## Calculated maximum atomic spin moments for crystals of space group R-3m that contain palladium

This file covers 9 crystals of space group R-3m that contain palladium. Their maximum atomic spin moments are results of calculations with WC in SIESTA, not measured values. All calculations start from structures previously relaxed with PBEsol. Unlike the other columns, the mean atomic mass is obtained from the formula alone.

| crystal | mean atomic mass (u) | max. spin moment of an atom (μB) |
|---|---|---|
| Co4Ag3Pd | 83.22 | 1.79 |
| CoPd6Pt | 111.57 | 2.16 |
| Co3Pd | 70.80 | 1.75 |
| Fe3Pd | 68.49 | 2.80 |
| FePd | 81.13 | 2.93 |
| CoPd | 82.68 | 1.87 |
| Co4AgPd3 | 82.86 | 1.83 |
| Ni3Pd | 70.62 | 0.71 |
| Ni3Pd4 | 85.97 | 0.89 |

The maximum atomic spin moment does not follow the mean atomic mass in any evident way within this set.